Computed values of electron affinity and band gap for films that contain cadmium

This table presents the electron affinity and band gap of 10 films that contain cadmium. The values were computed with WC using Quantum ESPRESSO. The crystal structures used in these calculations had previously been relaxed with r2SCAN.

| crystal | crystal structure | film | electron affinity (eV) | band gap (eV) |
|---|---|---|---|---|
| Cd2HgTe2S(010) | Imm2 | 4.5 Å | 3.823 | 1.4 |
| MgCdS2(11-20) | P3m1 | 8.2 Å | 3.890 | 2.4 |
| CdCN2(10-10) | R-3m | 6.1 Å | 4.735 | 0.6 |
| CdS(10-10) | NiAs type | 13.2 Å | 5.240 | 0.5 |
| CdPb2S3(100) | Immm | 8.0 Å | 3.397 | 1.3 |
| ZnCdTe2(11-20) | P3m1 | 8.8 Å | 3.638 | 1.7 |
| CdGeP2(110) | I-42d | 8.1 Å | 4.440 | 0.9 |
| Cd2HgS3(11-20) | P3m1 | 8.3 Å | 4.596 | 1.2 |
| ZnCdHgTe3(11-20) | P3m1 | 9.0 Å | 4.007 | 1.2 |
| CdSnP2(110) | I-42d | 8.3 Å | 4.349 | 0.9 |

As a rule, those crystals whose electron affinity is larger have a band gap that is smaller. An exception is MgCdS2(11-20) compared with CdPb2S3(100). Its electron affinity is larger: 3.890 eV versus 3.397 eV. Its band gap is larger: 2.4 eV versus 1.3 eV. The band gap is largest for MgCdS2(11-20), with 2.4 eV, and smallest for CdS(10-10), with 0.5 eV. With electron affinities of 3.823 eV and 3.890 eV, Cd2HgTe2S(010) and MgCdS2(11-20) are almost alike in this respect, whereas their band gaps, 1.4 eV and 2.4 eV, are clearly apart.